### Minimum direct gap and ionisation energy for a set of films that contain oxygen

The minimum direct gap and ionisation energy of 8 films that contain oxygen were calculated with rVV10 in VASP, and the results are collected in the following table. The calculations were performed on structures relaxed beforehand with PBEsol.

```
crystal        crystal structure                     film  minimum direct gap (eV)  ionisation energy (eV)
SiO2(110)                 rutile                    5.9 Å                      4.1                   8.232
YNbO4(001)                  P2/c                   10.5 Å                      3.7                   7.336
HfO2(100)                 Pca2_1                   10.4 Å                      4.0                   7.309
LiTaO3(11-20)                R3c                    7.7 Å                      3.1                   7.143
Ga2O3(0001)                 R-3c                    4.5 Å                      2.3                   6.307
Mg2CdO3(010)                Immm                    4.4 Å                      1.7                   5.228
Li9AgO5(311)                   –  14 Å, Ag at the surface                      1.1                   4.969
Ba2HfO4(001)              I4/mmm                   20.0 Å                      2.7                   3.977
```

Ionisation energy and minimum direct gap are positively correlated in this set: crystals whose ionisation energy is higher mostly have a larger minimum direct gap. The trend does not hold for Mg2CdO3(010) and Ba2HfO4(001). Although the ionisation energy of Mg2CdO3(010), 5.228 eV, is higher than that of Ba2HfO4(001), 3.977 eV, the minimum direct gap of Mg2CdO3(010) (1.7 eV) is smaller than that of Ba2HfO4(001) (2.7 eV).